Calculated volume per atom and maximum zone-centre phonon frequency without LO shift for 19 crystals that contain cerium are given in the table. The calculations used PBEsol as implemented in VASP.

| crystal | structure | volume per atom (Å³) | max. phonon at Γ, no LO shift (cm⁻¹) |
|---|---|---|---|
| CeB6 | Pm-3m | 9.8 | 1343.5 |
| SrCeAlO4 | I4mm | 12.2 | 714.0 |
| Ce2TiO6 | P-3m1 | 11.8 | 589.6 |
| Ce2ZrO6 | P-3m1 | 12.3 | 562.0 |
| Ce2SnO6 | P-3m1 | 12.5 | 511.6 |
| CeO2 | I4_1/amd | 17.7 | 473.6 |
| CeCu2Si2 | I4/mmm | 15.8 | 438.1 |
| CeO2 | fluorite | 13.1 | 435.1 |
| LaCeO3 | P3m1 | 15.4 | 412.2 |
| CeRu2Si2 | I4/mmm | 16.6 | 395.8 |
| CaCeSbO | P4/nmm | 22.8 | 330.1 |
| RbCeSeO | Pmm2 | 30.5 | 329.9 |
| CeN | rock salt | 15.5 | 314.6 |
| CeIrAs | P6_3/mmc | 19.7 | 241.0 |
| CeSeO | half-Heusler | 20.1 | 228.8 |
| Ce2ZrSe6 | P-3m1 | 24.8 | 205.1 |
| CeTeO | half-Heusler | 24.3 | 186.6 |
| CePdSn | half-Heusler | 24.2 | 145.3 |
| CePt | CsCl type | 21.5 | 100.5 |

CeB6 shows the smallest volume per atom (9.8 Å³), and RbCeSeO the largest (30.5 Å³). Crystals with a larger volume per atom tend to have a lower maximum zone-centre phonon frequency without LO shift, although the trend is not strict. Compare RbCeSeO with CePt. The volume per atom is 30.5 Å³ for RbCeSeO and 21.5 Å³ for CePt, so it is larger for RbCeSeO, yet the maximum zone-centre phonon frequency without LO shift of RbCeSeO, 329.9 cm⁻¹, is higher than the 100.5 cm⁻¹ of CePt. Of the crystals listed, 3 contain selenium. Their mean volume per atom is 25.1 Å³, while the others have a mean of 16.6 Å³. These results say nothing about whether all the crystals can be made, and a number of them are purely hypothetical.